### Computed distance to the site's neighbours, gap between filled and empty levels and change in volume per atom for point defects in crystals that contain bromine

Below are 14 point defects in crystals that contain bromine with their distance to the site's neighbours, gap between filled and empty levels and change in volume per atom. All values were calculated with r2SCAN using VASP.

| crystal | crystal structure | defect | mean distance to neighbours (Å) | gap between filled and empty levels (eV) | change in volume (%) |
|---|---|---|---|---|---|
| Cs3BrCl2 | P-3m1 | O-doped, cell of 24 atoms | 3.310 | 1.9 | -2.592 |
| K2BrCl | R-3m | O-doped, cell of 28 atoms | 2.993 | 2.0 | -2.179 |
| MnSbS2Br | C2/m | 16.7% Cr | 2.616 | 0.1 | -1.280 |
| BaBrF | P4/nmm | Cl-doped, cell of 24 atoms | 3.379 | 5.5 | -0.953 |
| Ba4GeBr4 | P-43m | 25% S | 3.023 | 0.4 | -0.728 |
| CsRbIBr | P4/mmm | Cl-doped, cell of 32 atoms | 3.627 | 4.4 | -0.580 |
| Zn2PBr | P3m1 | Si-doped, cell of 36 atoms | 2.329 | 0.0 | 0.762 |
| KBrO3 | R3m | Rb-doped, cell of 35 atoms | 3.077 | 4.1 | 0.875 |
| CuBr | zinc blende | I-doped, cell of 32 atoms | 2.555 | 0.9 | 1.188 |
| LiBr | wurtzite | Ag-doped, cell of 36 atoms | 2.693 | 4.6 | 1.203 |
| BaBr2 | Pnma | I-doped, cell of 24 atoms | 3.558 | 4.5 | 1.309 |
| Cs3RbBr4 | Im-3m | I-doped, cell of 32 atoms | 3.804 | 4.8 | 1.498 |
| Cu2HgBr4 | I-42m | Bi-doped, cell of 35 atoms | 2.805 | 0.0 | 2.394 |
| Na5BrCl4 | R-3m | K-doped, cell of 30 atoms | 3.049 | 5.0 | 2.789 |

At 2.789 %, the change in volume per atom of K-doped Na5BrCl4 is the largest change in volume per atom here. The smallest change in volume per atom is that of O-doped Cs3BrCl2, at -2.592 %. In this table, the gap between filled and empty levels and the change in volume per atom don't seem to be related in any clear way.